For 11 crystals of space group Imm2 I computed mean nearest-neighbour distance, minimum direct gap and density at the vdW-DF-C09 level in SIESTA. The table gives the values. The mean atomic mass is given by the formula and was not part of the calculations.

<table>
<tr><th>crystal</th><th>mean nearest-neighbour distance (Å)</th><th>mean atomic mass (u)</th><th>minimum direct gap (eV)</th><th>density (g/cm³)</th></tr>
<tr><td>Ge3Pb5O8</td><td>2.171</td><td>86.4</td><td>0.9</td><td>8.0</td></tr>
<tr><td>BaSrHf2O6</td><td>2.188</td><td>67.8</td><td>3.9</td><td>8.0</td></tr>
<tr><td>ZnCd4Te5</td><td>2.756</td><td>115.3</td><td>0.7</td><td>5.7</td></tr>
<tr><td>AlGa2Sb3</td><td>2.671</td><td>88.6</td><td>0.3</td><td>5.0</td></tr>
<tr><td>Mg2Zn2CdO5</td><td>2.005</td><td>37.2</td><td>1.0</td><td>4.8</td></tr>
<tr><td>Mg2Zn2CdSe5</td><td>2.536</td><td>68.7</td><td>1.5</td><td>4.5</td></tr>
<tr><td>Li2SnTe3</td><td>2.723</td><td>85.9</td><td>0.5</td><td>4.4</td></tr>
<tr><td>Li2SiTe3</td><td>2.589</td><td>70.8</td><td>0.2</td><td>4.0</td></tr>
<tr><td>AlGa2P3</td><td>2.378</td><td>43.2</td><td>2.0</td><td>3.5</td></tr>
<tr><td>Al3AsPN</td><td>2.201</td><td>33.5</td><td>0.5</td><td>3.2</td></tr>
<tr><td>Li3SnC2</td><td>1.955</td><td>27.3</td><td>0.7</td><td>2.6</td></tr>
</table>

In most cases I see a higher mean atomic mass go along with a higher density. BaSrHf2O6 and Li2SnTe3 are an exception. BaSrHf2O6 has the higher density (8.0 g/cm³ against 4.4 g/cm³). Yet its mean atomic mass is lower, at 67.8 u against 85.9 u. Why is Li2SnTe3 less dense than BaSrHf2O6 when its atoms are heavier? They take up more room, 32.3 Å³ per atom compared with 14.0 Å³, and density is mean atomic mass over volume per atom. Among the entries, 3 crystals contain oxygen. Their mean density comes to 6.9 g/cm³, while the remaining crystals give 4.1 g/cm³.